# Indium-doped crystals that contain oxygen, distance to the site's neighbours and density of states near the Fermi level

I ran PBEsol calculations in the unnamed code on 8 indium-doped crystals that contain oxygen to get their distance to the site's neighbours and density of states near the Fermi level. The table gives the results.

```
crystal   crystal structure                      defect  mean distance to neighbours (Å)  DOS within 0.4 eV of the Fermi level (states/eV per atom)
CoPtO2                 R-3m  In-doped, cell of 28 atoms                            2.088                                                       0.26
TiIrO4                 Cmmm  In-doped, cell of 24 atoms                            2.117                                                       0.36
Mg2Mo3O8             P6_3mc  In-doped, cell of 26 atoms                            2.131                                                       0.17
BaRuO3                 R-3m  In-doped, cell of 30 atoms                            2.168                                                       0.57
CaCu2O3                Pmmn  In-doped, cell of 48 atoms                            2.220                                                       0.32
ZnCdO2                 R-3m  In-doped, cell of 28 atoms                            2.223                                                       0.04
KLaMoO4              P4/nmm  In-doped, cell of 28 atoms                            2.227                                                       0.30
CaRuO3               P6_322  In-doped, cell of 30 atoms                            2.247                                                       0.55
```

I see no clear relation between the distance to the site's neighbours and the density of states near the Fermi level in this table. Of all entries, In-doped CaRuO3 comes out with the largest distance to the site's neighbours (2.247 Å), while In-doped CoPtO2 has the smallest (2.088 Å).